Calculations with HSE06, performed in the unnamed code, provide the Fermi velocity, minimum optical phonon frequency and bulk modulus of the 11 crystals of three elements shown below.

| crystal | mean Fermi velocity (×10⁵ m/s) | min. optical phonon at Γ (cm⁻¹) | bulk modulus (GPa) |
|---|---|---|---|
| WMoN2 (P3m1) | 4.1 | 103.3 | 308.82 |
| NbVN2 (P3m1) | 4.2 | 125.8 | 260.01 |
| NbVMo2 (F-43m) | 7.0 | 219.6 | 243.23 |
| NbRuGe (P-6m2) | 7.5 | 123.8 | 235.34 |
| VRuGe (P-6m2) | 5.8 | 80.1 | 234.46 |
| TiNbMo2 (F-43m) | 6.2 | 188.1 | 213.39 |
| Al2NiPt (Heusler) | 10.5 | 116.4 | 186.96 |
| Al2CuIr (Heusler) | 10.1 | 118.3 | 182.75 |
| Ti2NiMo (P4/mmm) | 4.0 | 88.5 | 171.94 |
| Ti2AlMo (P4/mmm) | 4.9 | 163.5 | 148.39 |
| InCuSn (half-Heusler) | 13.2 | 112.8 | 64.28 |

Of the crystals listed, NbVMo2 has the highest minimum optical phonon frequency, at 219.6 cm⁻¹, and VRuGe has the lowest, at 80.1 cm⁻¹. For the crystals listed, the Fermi velocity varies without any clear dependence on the minimum optical phonon frequency. Taken as a group, the 4 crystals that contain niobium average 164.3 cm⁻¹ in minimum optical phonon frequency. The others average 111.8 cm⁻¹.